### Crystals of space group P3m1 that contain carbon: basal-plane phonon-limited resistivity at 300 K and lattice parameter a

Below are 9 crystals of space group P3m1 that contain carbon. For each one, the table shows the basal-plane phonon-limited resistivity at 300 K and lattice parameter a that come out of our r2SCAN calculations in the unnamed plane-wave code.

```
crystal     basal-plane phonon-limited resistivity at 300 K (μΩ cm)   a (Å)
HfMoPC                                                        49.58  3.1523
HfTiCN                                                        43.86  3.0915
V3WSi2C2                                                      39.28  3.0095
ZrTaCN                                                        30.94  3.1298
Ta3VCN3                                                       23.05  2.9231
Ta2Nb2CN                                                      22.50  3.1165
Nb2Mo2CN3                                                     15.50  2.8992
V3Al2WC2                                                      14.93  2.9207
ZrHf3Al2C2                                                    12.96  3.2776
```

In this table, lattice parameter a and basal-plane phonon-limited resistivity at 300 K don't track each other in any clear way.